For 15 films that contain tantalum, the mean nearest-neighbour distance and surface energy were calculated with PET-MAD-S 1.6, using UPET. The results are given in the table below.

```
crystal         crystal structure    film  mean nearest-neighbour distance (Å)  surface energy (J/m²)
TaWMo(100)                   Fmm2   8.0 Å                               2.6442                  3.581
Ta2O5(010)                   Pmmn  13.1 Å                               1.9153                  0.788
Ta2WMo3(010)                 Amm2   4.6 Å                               2.5975                  2.807
HfTaC2(110)                P4/mmm   9.1 Å                               2.1961                  1.624
ScTaO4(001)                  P2/c   5.1 Å                               1.8973                  1.378
TiTa2C3(110)               I4/mmm   8.8 Å                               2.1236                  1.649
TaNbC2(11-20)                R-3m   7.9 Å                               2.1565                  3.497
HfTaNbC3(010)                Imm2   6.7 Å                               2.1860                  1.725
TiTaAlC(11-20)             P6_3mc   7.7 Å                               2.2422                  2.804
HfTa2C3(001)                 Immm  19.2 Å                               2.2125                  3.873
TiTaC2(110)                P4/mmm   4.4 Å                               2.1476                  2.001
TaNbP2(100)                  Imm2   8.3 Å                               2.4736                  2.787
Ta3WMo2(101)               P4/mmm  12.1 Å                               2.7053                  3.301
ZrTaCu(100)                  I4mm   7.2 Å                               2.6885                  2.252
TaVO5(100)                 Pmn2_1   3.8 Å                               1.7537                  0.565
```

Of the crystals in the table, Ta3WMo2(101) has the largest mean nearest-neighbour distance, at 2.7053 Å, and TaVO5(100) has the smallest, at 1.7537 Å. In most cases, a higher surface energy goes together with a larger mean nearest-neighbour distance. Comparing TaNbC2(11-20) with ZrTaCu(100) shows an exception. The surface energy of TaNbC2(11-20) is higher (3.497 J/m² against 2.252 J/m²), while its mean nearest-neighbour distance is smaller (2.1565 Å against 2.6885 Å).